# Young's modulus and effective electron mass across crystals of space group P31m

The following table gathers the Young's modulus and effective electron mass of 11 crystals of space group P31m. All values come from calculations with PBEsol, carried out in the unnamed plane-wave code.

\begin{tabular}{lrr}
\hline
crystal & Young's modulus (GPa) & electron mass (mₑ) \\
\hline
ScAl2Ga3As6 & 69.4 & 0.08 \\
Si3Ge2PbC6 & 339.9 & 0.40 \\
Cd6SeS5 & 46.3 & 0.11 \\
Ga6P5N & 142.1 & 0.12 \\
MgZn2Cd3Te6 & 41.5 & 0.09 \\
Al6AsN5 & 235.4 & 0.26 \\
B6AsN5 & 647.1 & 0.39 \\
Sc6AsN5 & 94.4 & 1.11 \\
GaB5P6 & 300.9 & 0.30 \\
Ga6AsN5 & 218.9 & 0.12 \\
Sc3Al3Ga5BN12 & 183.7 & 0.27 \\
\hline
\end{tabular}

The effective electron mass is largest for Sc6AsN5, where it reaches 1.11 mₑ, and smallest for ScAl2Ga3As6, where it comes to 0.08 mₑ. We can see a general tendency here: where the Young's modulus is higher, the effective electron mass is mostly larger as well. The tendency does not hold for Al6AsN5 and Sc6AsN5. With a higher Young's modulus (235.4 GPa against 94.4 GPa), Al6AsN5 still has a smaller effective electron mass (0.26 mₑ against 1.11 mₑ). In the series B6AsN5 0.39 mₑ, Al6AsN5 0.26 mₑ, Ga6AsN5 0.12 mₑ, only one element changes, moving down a group of the periodic table, and the effective electron mass falls at every step.